# Overview of band gap and net spin moment per atom for crystals that contain fluorine

For 7 crystals that contain fluorine we calculated the band gap and net spin moment per atom with HSE03 in VASP 6.6.1, and the results are in the table below. All geometries were relaxed with r2SCAN beforehand. The mean atomic mass is simply derived from the formula, so it does not depend on the calculations. These results don't settle whether each crystal can be made. Some of them have only ever existed on paper.

| crystal | structure | band gap (eV) | mean atomic mass (u) | net moment per atom (μB) |
|---|---|---|---|---|
| K2IrF6 | P-3m1 | 1.60 | 43 | 0.111 |
| K2RhF6 | P-3m1 | 1.76 | 33 | 0.111 |
| VCuBr2F | P2/m | 1.86 | 59 | 0.600 |
| FeSbO2F2 | C2/c | 2.01 | 41 | 0.000 |
| Cs4Ni3HgF12 | R-3m | 3.98 | 57 | 0.300 |
| Cs4MnNi3F12 | R-3m | 4.75 | 50 | 0.550 |
| Cs4CdNi3F12 | R-3m | 5.45 | 52 | 0.300 |

The net spin moment per atom ranges from 0.000 μB for FeSbO2F2 up to 0.600 μB for VCuBr2F. There is a rough trend that the mean atomic mass is higher where the net spin moment per atom is larger. Cs4MnNi3F12 and Cs4Ni3HgF12 do not follow this. The net spin moment per atom of Cs4MnNi3F12 is larger (0.550 μB versus 0.300 μB), but its mean atomic mass of 50 u is lower than the 57 u of Cs4Ni3HgF12.